For 16 point defects in crystals that contain arsenic, the maximum shift of a host atom, outward shift of the neighbours and defect formation energy were calculated with UPET 0.3.1 at the PET-OMat-S level and are given in the table.

```
crystal      crystal structure                                                                      defect  max. shift of a host atom (Å)  mean outward shift of neighbours (Å)  defect formation energy (eV)
GaIn3As4                 P-43m                                                In vacancy, cell of 31 atoms                            0.3                                 -0.31                           2.9
AlGa3AsP3                  R3m                                          Ga-on-P antisite, cell of 32 atoms                            0.1                                  0.09                           2.6
Al3InSb2As2               Pmm2                                  Al vacancy (site 3 of 3), cell of 31 atoms                            0.4                                 -0.25                           2.6
GaAs                     I-4m2  Ga-on-As antisite, −2% biaxial strain in the (001) plane, cell of 32 atoms                            0.1                                 -0.02                           2.5
Ga3Sb2As                  P3m1                                  Sb vacancy (site 1 of 2), cell of 23 atoms                            0.9                                 -0.16                           2.4
Al3In3As2P4                 Cm                                   P vacancy (site 3 of 4), cell of 35 atoms                            0.4                                 -0.13                           2.4
Al2GaAs2P                 P3m1                  As-on-Al antisite (next to 3 As and 1 P), cell of 24 atoms                            0.1                                  0.12                           2.3
AlB5As6                     Pm                                  As vacancy (site 4 of 6), cell of 23 atoms                            2.3                                 -0.59                           2.3
Ga3InSb2As2               Pmm2                                  Ga vacancy (site 1 of 2), cell of 31 atoms                            0.5                                 -0.29                           2.1
Ga4SbAs3                 P-43m                                         Ga-on-As antisite, cell of 32 atoms                            0.1                                 -0.02                           1.6
AlGaIn2As4                Pmm2                                         As-on-In antisite, cell of 32 atoms                            0.0                                 -0.02                           1.5
Ga3In3SbAs5               P3m1                           Sb-on-Ga antisite (site 1 of 3), cell of 48 atoms                            0.2                                  0.19                           1.4
Al2GaAs3                  P3m1                           Ga-on-Al antisite (site 3 of 4), cell of 36 atoms                            0.0                                  0.01                           0.3
GaIn3AsN3                 P3m1                                  N vacancy (next to 4 In), cell of 31 atoms                            0.9                                 -0.20                           0.2
AlIn3AsP3                   Pm                                          P-on-As antisite, cell of 32 atoms                            0.1                                 -0.07                          -0.1
AlGa4As4P                   Cm                           Al-on-Ga antisite (site 2 of 4), cell of 30 atoms                            0.0                                 -0.01                          -0.3
```

A larger outward shift of the neighbours usually goes together with a smaller maximum shift of a host atom in this table. One exception is the Sb-on-Ga antisite in Ga3In3SbAs5. Its outward shift of the neighbours is larger than that of the As-on-In antisite in AlGaIn2As4 (0.19 Å against -0.02 Å), but its maximum shift of a host atom, 0.2 Å, is larger than that of the As-on-In antisite in AlGaIn2As4, 0.0 Å. Averaged over the 12 crystals that contain gallium, the outward shift of the neighbours is -0.05 Å, compared with -0.26 Å for the remaining crystals. The outward shift of the neighbours ranges from -0.59 Å for the As vacancy in AlB5As6 to 0.19 Å for the Sb-on-Ga antisite in Ga3In3SbAs5. Here the defects carry no charge, and the energies are calculated for atoms exchanged with the pure elements.